**Calculated electron affinity, ionisation energy and minimum direct gap of films with (110) faces**

Each of the 19 films with (110) faces in the table was calculated with r2SCAN in VASP, and the rows give the resulting electron affinity, ionisation energy and minimum direct gap. All calculations start from structures that were relaxed earlier with PBEsol.

```
crystal         crystal structure                     film  electron affinity (eV)  ionisation energy (eV)  minimum direct gap (eV)
Cd2As2O7(110)                   –   11 Å, O at the surface                   5.046                     7.6                    2.821
CdO(110)              zinc blende                    7.2 Å                   5.021                     5.9                    0.871
SnSeS(110)                 I4_1md                    5.3 Å                   4.622                     5.7                    1.435
SiTe2(110)                  I-42d                   20.0 Å                   4.521                     5.7                    1.206
AlP(110)              zinc blende                   15.5 Å                   4.473                     6.0                    1.944
Zr3W2O10(110)                   –    7 Å, W at the surface                   4.452                     5.2                    0.858
PbTe(110)               rock salt                   11.4 Å                   4.177                     4.6                    0.673
AgGaS2(110)                 I-42d                    8.0 Å                   4.010                     6.2                    2.205
BN(110)                         –    8 Å, B at the surface                   3.779                     6.8                    3.721
LiZn2AgP2(110)                  –   8 Å, Ag at the surface                   3.741                     4.5                    0.769
SiGe7(110)                   C2/m         13.0 Å, H-capped                   3.722                     4.6                    0.850
Si(110)                      Ia-3          7.0 Å, H-capped                   3.579                     4.8                    1.244
In5Bi2Sb3(110)                  –  12 Å, Bi at the surface                   3.571                     4.3                    0.787
Pb2TeS(110)                P4/mmm                    6.3 Å                   3.333                     4.5                    1.137
Mg2Sn(110)           antifluorite                    9.5 Å                   3.309                     3.8                    0.581
MgS(110)                rock salt                   20.1 Å                   2.914                     5.2                    2.335
BaTe(110)               rock salt                   19.7 Å                   2.540                     4.1                    1.590
MgO(110)                rock salt                    6.0 Å                   2.372                     4.9                    2.536
CaS(110)                rock salt                   10.0 Å                   2.146                     4.5                    2.344
```

- The ionisation energy and the electron affinity move mostly in the same direction: a higher ionisation energy usually goes with a larger electron affinity.
- The ionisation energy of MgS(110) is higher than that of LiZn2AgP2(110), 5.2 eV compared with 4.5 eV, and still its electron affinity is smaller: 2.914 eV for MgS(110), 3.741 eV for LiZn2AgP2(110).
- Likewise, the ionisation energy of MgO(110) is higher than that of In5Bi2Sb3(110), with 4.9 eV against 4.3 eV, while the electron affinity of MgO(110) is smaller, at 2.372 eV against 3.571 eV.
- No crystal here exceeds Cd2As2O7(110) in electron affinity, which reaches 5.046 eV, and none falls below CaS(110), which comes to 2.146 eV.